Listed here are 10 crystals with the rock-salt structure with their volume per atom and formation energy, as calculated with PET-OMat-S in UPET.

```
crystal  volume per atom (Å³)  formation energy (eV/atom)
MoN                     10.22                     -0.1246
InSb                    29.05                      0.0358
PtTe                    21.72                     -0.1757
InP                     21.22                      0.0179
TiAs                    17.51                     -0.8190
SnTe                    32.84                     -0.2983
LaP                     27.71                     -1.5916
InAs                    23.76                     -0.0349
ScTe                    25.63                     -1.1003
ZnSe                    19.47                     -0.4018
```

In this table the volume per atom and the formation energy show no clear relation.